Calculated effective electron mass, effective hole mass and minimum optical phonon frequency of crystals that contain caesium

The table below lists the effective electron mass, effective hole mass and minimum optical phonon frequency of 13 crystals that contain caesium, calculated with PBE in the unnamed code.

| crystal | electron mass (mₑ) | hole mass (mₑ) | min. optical phonon at Γ (cm⁻¹) |
|---|---|---|---|
| Cs2RbF3 (I4/mmm) | 0.450 | 2.11 | 38 |
| Cs2RbI3 (I4/mmm) | 0.360 | 1.37 | 18 |
| CsLuTi2O6 (Amm2) | 1.362 | 1.93 | 17 |
| CsAu3PCl (P3m1) | 0.164 | 0.32 | 13 |
| CsAu3AsCl (P3m1) | 0.196 | 0.33 | 11 |
| Cs2RbPb3I9 (P-3m1) | 0.179 | 0.15 | −27 |
| CsGaF4 (I-4m2) | 0.622 | 6.55 | −29 |
| CsCu2I3 (Cmcm) | 0.284 | 1.60 | −32 |
| Cs2TlPb3I9 (P-3m1) | 0.185 | 0.17 | −33 |
| CsSnBr3 (cubic perovskite) | 0.142 | 0.07 | −35 |
| Cs2Cd2I3Cl3 (P-4m2) | 0.152 | 0.62 | −71 |
| Cs2RbGe3I9 (P-3m1) | 0.109 | 0.07 | −88 |
| Cs2Ge2I3Cl3 (P-4m2) | 0.180 | 0.09 | −181 |

As a general tendency, a larger effective electron mass goes with a larger effective hole mass in this table. Against the tendency, Cs2TlPb3I9 shows a larger effective electron mass than Cs2Cd2I3Cl3 (0.185 mₑ vs. 0.152 mₑ), while its effective hole mass is smaller (0.17 mₑ vs. 0.62 mₑ). Imaginary phonon frequencies are reported in this table as negative values. A structure with one or more of them is not stable in this form.